**Young's modulus and Debye temperature of selected crystals that contain manganese**

The Young's modulus and Debye temperature of 10 crystals that contain manganese were determined by MACE-MPA-0+D3(BJ) calculations in MACE 0.3.16 and are presented below.

| crystal | Young's modulus (GPa) | elastic Debye temperature (K) |
|---|---|---|
| MnCdSe2 (Cm) | 29.39 | 163 |
| HfMnIrGe (F-43m) | 89.43 | 207 |
| Rb2MnF6 (Fm-3m) | 27.69 | 224 |
| CsRbMnF6 (F-43m) | 35.51 | 239 |
| La2MnCdO6 (R-3) | 65.15 | 262 |
| CsRbMnHgF6 (P4_2/mmc) | 68.09 | 277 |
| TiMnIrGe (F-43m) | 229.35 | 388 |
| BaMgMnO3 (Imm2) | 130.88 | 433 |
| SrMnSeO6 (P312) | 126.40 | 464 |
| MnGa2O4 (spinel) | 151.88 | 479 |

The highest Debye temperature in the table, 479 K, belongs to MnGa2O4, and the lowest, 163 K, to MnCdSe2. The Debye temperature generally follows the Young's modulus, being higher in crystals whose Young's modulus is higher. One departure from the trend concerns HfMnIrGe and CsRbMnF6: the Young's modulus of HfMnIrGe is higher (89.43 GPa versus 35.51 GPa), yet its Debye temperature (207 K) is lower than that of CsRbMnF6 (239 K).